Using UPET and the PET-OMat-S+D3(BJ) method, we computed the volume per atom and density for 14 crystals of two elements, and the table gathers them in one place. Unlike the other columns, the mean atomic mass requires no calculation of the crystal. The formula alone fixes it.

| crystal | structure | volume per atom (Å³) | mean atomic mass (u) | density (g/cm³) |
|---|---|---|---|---|
| HgSe | Pnma | 26.4 | 139.78 | 8.78 |
| Bi4Se3 | R-3m | 29.9 | 153.26 | 8.52 |
| HfSe2 | P4_2/nmc | 23.4 | 112.14 | 7.97 |
| In2O3 | Pbcn | 12.6 | 55.53 | 7.30 |
| LuF3 | P-3m1 | 13.6 | 57.99 | 7.07 |
| Ga3Fe | P4_2/mnm | 15.6 | 66.25 | 7.06 |
| Ru2Si3 | P-4c2 | 13.6 | 57.28 | 7.01 |
| Sn3N4 | I-43d | 14.8 | 58.88 | 6.62 |
| MoSi2 | P6_422 | 13.1 | 50.71 | 6.44 |
| Sn3N4 | P6_3/m | 16.8 | 58.88 | 5.83 |
| Ba2S3 | I4_1md | 28.6 | 74.17 | 4.31 |
| Sc2O3 | P-3m1 | 11.0 | 27.58 | 4.16 |
| BiCl3 | P-3 | 33.7 | 78.83 | 3.89 |
| AlCl3 | C2/m | 22.3 | 33.33 | 2.49 |

The volume per atom and the mean atomic mass are broadly linked, in that crystals with a larger volume per atom mostly show a higher mean atomic mass. One exception is AlCl3. Its volume per atom of 22.3 Å³ is larger than the 13.6 Å³ of LuF3, but its mean atomic mass, at 33.33 u, is lower than that of LuF3, at 57.99 u. Ba2S3 and HfSe2 also go against the trend. Although Ba2S3 has the larger volume per atom of the two (28.6 Å³ versus 23.4 Å³), the mean atomic mass of Ba2S3 is lower: 74.17 u, compared with 112.14 u for HfSe2. No crystal here exceeds BiCl3 in volume per atom, which reaches 33.7 Å³, and none falls below Sc2O3, at 11.0 Å³. If we separate the 3 crystals that contain selenium from the rest, the mean volume per atom comes to 26.6 Å³ for that group and 17.8 Å³ for the others.